# Results for crystals of space group Pm: mean nearest-neighbour distance, density and density of states near the Fermi level

The table covers 11 crystals of space group Pm. Its columns give the mean nearest-neighbour distance, density and density of states near the Fermi level. Every value comes from a calculation with PBEsol in the unnamed code.

<table>
<tr><th>crystal</th><th>mean nearest-neighbour distance (Å)</th><th>density (g/cm³)</th><th>DOS within 0.2 eV of the Fermi level (states/eV per atom)</th></tr>
<tr><td>TaW5Mo2</td><td>2.71</td><td>17.0</td><td>0.5</td></tr>
<tr><td>PdPt3Si3Ge</td><td>2.44</td><td>11.6</td><td>0.2</td></tr>
<tr><td>Ta3PdSi4</td><td>2.46</td><td>10.6</td><td>0.5</td></tr>
<tr><td>Ni4Pd3Si</td><td>2.41</td><td>10.0</td><td>1.3</td></tr>
<tr><td>Ni3IrSiGe3</td><td>2.34</td><td>9.5</td><td>0.3</td></tr>
<tr><td>Hf2TiTaSi4</td><td>2.52</td><td>9.2</td><td>0.4</td></tr>
<tr><td>Co2PdIrSi4</td><td>2.31</td><td>8.5</td><td>0.3</td></tr>
<tr><td>In4Ag3Sb</td><td>2.81</td><td>8.2</td><td>0.4</td></tr>
<tr><td>NiPdSiGe</td><td>2.35</td><td>8.0</td><td>0.3</td></tr>
<tr><td>CuPb3Te2Se2</td><td>2.74</td><td>7.8</td><td>0.6</td></tr>
<tr><td>ZrHfTi2Si4</td><td>2.52</td><td>6.3</td><td>0.3</td></tr>
</table>

The mean nearest-neighbour distance and the density are not clearly related here. Averaged over the 3 crystals that contain tantalum, the density is 12.3 g/cm³. Averaged over the others, it is 8.7 g/cm³.